**Table of net spin moment per atom and density of states near the Fermi level for films that contain aluminium**

This entry collects net spin moment per atom and density of states near the Fermi level for 10 films that contain aluminium. The values come from PBE calculations carried out in FLEUR.

```
crystal	crystal structure	film	net moment per atom (μB)	DOS within 0.2 eV of the Fermi level (states/eV per atom)
AlFe(110)	CsCl type	8.1 Å	0.704	0.93
Al2Fe3Ni5(101)	–	10 Å, Al at the surface	0.991	0.67
TiAlFe2(110)	–	8 Å, Ti at the surface	0.310	1.10
Al5Fe2Ni7(110)	–	14 Å, Fe at the surface	0.522	0.65
AlCo2Ru2(001)	–	7 Å, Co at the surface	1.168	1.53
AlFe3(110)	Fm-3m	8.1 Å	1.665	1.00
AlNi6Pt(111)	–	8 Å, Al at the surface	0.351	1.42
AlFe2Sn(110)	–	8 Å, Sn at the surface	1.034	0.99
AlCo2Pt(110)	–	8 Å, Pt at the surface	0.770	1.22
AlCoNi3Pt(100)	–	13 Å, Al at the surface	0.567	1.14
```

AlFe3(110) has the largest net spin moment per atom in the table, at 1.665 μB, while TiAlFe2(110) has the smallest, at 0.310 μB. No clear trend links the density of states near the Fermi level to the net spin moment per atom among these crystals.